## Calculated band gap and lattice parameter a of crystals of space group P6_3/mmc that contain gallium

The values in the table are not measured but calculated: band gap and lattice parameter a for 12 crystals of space group P6_3/mmc that contain gallium, obtained with PBE in the unnamed plane-wave code.

```
crystal    band gap (eV)   a (Å)
CaGa2               0.00  4.5028
Zn4GaInO7           0.97  3.3249
GaInO3              1.34  3.3651
GaInSe3             0.00  4.2529
GaAgO2              0.59  3.0344
GaN                 1.15  3.3247
ScGa3C3             0.40  3.3913
GaInS3              0.00  4.0181
LiGaO2              2.68  3.0280
GaInTe3             0.00  4.6212
GaCuO2              0.78  3.0174
Ga2InAu2            0.00  4.2998
```

Here the lattice parameter a and the band gap tend to move in opposite directions. Not every pair follows this. Although GaInO3 has a larger lattice parameter a than GaAgO2 (3.3651 Å against 3.0344 Å), its band gap is larger (1.34 eV against 0.59 eV). The trend also fails for GaN and GaCuO2: GaN has the larger lattice parameter a of the two (3.3247 Å against 3.0174 Å), but its band gap is larger, 1.15 eV compared with 0.78 eV for GaCuO2. Compare GaAgO2 with LiGaO2. Their lattice parameters a are almost equal, 3.0344 Å and 3.0280 Å, while their band gaps differ clearly: 0.59 eV against 2.68 eV.